Calculated lattice parameter a, density and elastic constant C12 of crystals of space group P3m1 that contain selenium

Calculated values of the lattice parameter a, density and elastic constant C12 are reported here for 6 crystals of space group P3m1 that contain selenium. All calculations used PBE as implemented in VASP.

```
crystal     a (Å)  density (g/cm³)  C12 (GPa)
Hg4Te2SeS  4.5237             7.40      32.78
Zn4Te2SeS  4.1640             5.08      35.89
MgZnCdSe3  4.2226             4.55      34.96
Mg4Te3Se   4.5197             3.57      29.15
BeCdSeS    3.8543             4.50      41.56
Cd4Te2SeS  4.4897             5.29      32.70
```

Of all entries, the elastic constant C12 is highest for BeCdSeS, at 41.56 GPa, and lowest for Mg4Te3Se, at 29.15 GPa. In general, the elastic constant C12 is lower where the lattice parameter a is larger, although the trend is not strict.

The tendency does not hold for Hg4Te2SeS compared with Mg4Te3Se. Although the lattice parameter a of Hg4Te2SeS is larger, 4.5237 Å as opposed to 4.5197 Å, its elastic constant C12 of 32.78 GPa is higher than the 29.15 GPa of Mg4Te3Se. In the series Zn4Te2SeS 35.89 GPa, Cd4Te2SeS 32.70 GPa, Hg4Te2SeS 32.78 GPa, where one element moves down its group, the elastic constant C12 does not change in one direction throughout. Of the crystals listed, 3 contain cadmium. Their mean elastic constant C12 is 36.41 GPa, while that of the others is 32.61 GPa.

Not all of the crystals considered here are necessarily obtainable, as calculations of this kind cannot show this. Some exist only as computed structures.